**Computed formation energy and mean nearest-neighbour distance for crystals of space group I4/mcm**

Using VASP, I obtained the formation energy and mean nearest-neighbour distance of 9 crystals of space group I4/mcm at the r2SCAN level. These calculated values are listed in the table.

| crystal | formation energy (eV/atom) | mean nearest-neighbour distance (Å) |
|---|---|---|
| HfCdO3 | −2.75 | 2.1225 |
| PbSe2 | −0.41 | 2.6525 |
| RbAgF3 | −2.09 | 2.3195 |
| AlPd3 | −0.65 | 2.5584 |
| SrHfO3 | −3.75 | 2.1785 |
| NiMo2 | 0.10 | 2.4846 |
| MnCdO3 | −1.67 | 1.9848 |
| WBi2 | 0.71 | 2.9645 |
| RuGe2 | −0.09 | 2.5476 |

I find the highest formation energy for WBi2 (0.71 eV/atom) and the lowest formation energy for SrHfO3 (−3.75 eV/atom). On the whole, the formation energy rises with the mean nearest-neighbour distance: where the mean nearest-neighbour distance is larger, the formation energy is mostly higher too. The trend breaks down for PbSe2 relative to NiMo2. Its mean nearest-neighbour distance is larger, at 2.6525 Å against 2.4846 Å, but its formation energy is lower, at −0.41 eV/atom against 0.10 eV/atom. The comparison of SrHfO3 with MnCdO3 runs against the tendency too: the mean nearest-neighbour distance is larger for SrHfO3 (2.1785 Å) than for MnCdO3 (1.9848 Å), but the formation energy of SrHfO3 (−3.75 eV/atom) is lower than the −1.67 eV/atom I calculate for MnCdO3. Averaged over the 3 crystals that contain oxygen, the formation energy is −2.72 eV/atom. For the other crystals the mean is −0.40 eV/atom.